Volume per atom, transverse speed of sound and minimum optical phonon frequency of crystals that contain iron

Listed are 17 crystals that contain iron with their volume per atom, transverse speed of sound and minimum optical phonon frequency, as calculated with PET-OMat-S in UPET.

```
crystal	volume per atom (Å³)	transverse speed of sound (km/s)	min. optical phonon at Γ (cm⁻¹)
Ga4FeAgSe8 (C2)	25.33	1.92	41.7
TaFePb2O6 (C2/m)	13.03	2.32	-34.0
Fe2Co7Pd (P3m1)	11.55	2.42	29.8
FePd3 (Cu3Au type)	14.69	2.49	129.1
TaMnFe (Amm2)	12.88	2.53	69.4
Fe5Ni3 (C2)	11.36	2.54	81.8
Fe2NiPt (C2/m)	12.69	2.55	115.3
Nb7Fe6 (R-3m)	14.80	2.55	72.0
Fe6CoPt (P4/mmm)	12.34	2.69	118.5
MnFeNi4Pt2 (Pmm2)	12.54	2.74	98.0
TiFe2PbO6 (R3)	11.94	2.88	80.2
FeCo8 (I4/mmm)	10.97	3.13	161.7
Ti4CrFe2Ni (R3m)	13.20	3.20	156.5
Fe6Co (C2/m)	11.48	3.21	122.4
MnFeCoNi9 (P4mm)	11.04	3.25	110.7
Fe3CoB2 (Fmm2)	8.95	4.02	136.1
FeCoB2 (Pmn2_1)	7.86	4.41	188.7
```

- Ga4FeAgSe8 has the largest volume per atom in the table, 25.33 Å³. The smallest volume per atom, 7.86 Å³, belongs to FeCoB2.
- The volume per atom and the transverse speed of sound largely run against each other: a larger volume per atom usually comes with a lower transverse speed of sound.
- Ti4CrFe2Ni departs from this. Its volume per atom is larger than that of Fe2Co7Pd (13.20 Å³ against 11.55 Å³), yet its transverse speed of sound is higher (3.20 km/s against 2.42 km/s).
- The 7 crystals that contain cobalt have a mean volume per atom of 10.60 Å³, the others one of 14.25 Å³.

Negative frequencies in the table denote imaginary modes, so the structure is not stable in this form. Not all of these crystals are necessarily possible to make. Calculations like these do not decide this, and some exist only on paper.